Calculations with HSE06 in VASP 6.6.1 supplied the ionisation energy, electron affinity and minimum direct gap shown below for 7 films with (0001) faces that contain oxygen. Before these calculations, the structures were relaxed with PBE.

```
crystal        crystal structure                    film  ionisation energy (eV)  electron affinity (eV)  minimum direct gap (eV)
Y2O3(0001)                  R-3c                   7.6 Å                    4.95                   1.188                    4.004
Al2O3(0001)                 R-3c                   6.6 Å                    8.20                   1.664                    6.532
MgO(0001)               P6_3/mmc                   8.5 Å                    6.68                   1.906                    4.905
Cu3AgO2(0001)               R-3m                   9.2 Å                    6.19                   4.087                    2.168
Rh2O3(0001)                 R-3c                   9.4 Å                    6.09                   4.191                    1.944
GeO2(0001)                     –  10 Å, O at the surface                    9.60                   4.482                    5.157
SiO2(0001)                P3_221                   7.3 Å                    9.68                   4.536                    5.183
```

At one end of the range stands Al2O3(0001), with a minimum direct gap of 6.532 eV. At the other stands Rh2O3(0001), with 1.944 eV. As a rule, though not without exceptions, the crystals whose minimum direct gap is larger also have the higher ionisation energy. One exception is Y2O3(0001): its minimum direct gap of 4.004 eV is larger than the 2.168 eV of Cu3AgO2(0001), but its ionisation energy, 4.95 eV, is lower than that of Cu3AgO2(0001), 6.19 eV.